### Table of band gaps for crystals of space group P2_1/m

Calculated band gaps (method B3LYP, code VASP 6.6.1) are tabulated for 6 crystals of space group P2_1/m. Before these calculations, all structures were relaxed with PBE. The mean atomic mass follows directly from the composition and is not a calculated quantity.

\begin{tabular}{lrr}
\hline
crystal & mean atomic mass (u) & band gap (eV) \\
\hline
CsPH2O4 & 28.74 & 7.10 \\
CsAsH2O4 & 34.23 & 5.85 \\
ZrTiO4 & 33.85 & 4.64 \\
Sc3InN4 & 38.21 & 2.38 \\
ZrTiS4 & 44.56 & 1.93 \\
ZrTiSe4 & 75.83 & 1.56 \\
\hline
\end{tabular}

Of all entries, the band gap is largest for CsPH2O4, at 7.10 eV, and smallest for ZrTiSe4, at 1.56 eV. A higher mean atomic mass mostly goes with a smaller band gap.

CsAsH2O4 has a higher mean atomic mass than ZrTiO4, 34.23 u against 33.85 u, but a larger band gap, 5.85 eV against 4.64 eV. This runs against the trend. ZrTiO4 4.64 eV, ZrTiS4 1.93 eV, ZrTiSe4 1.56 eV: with one element moving down its group, the band gap drops at every step.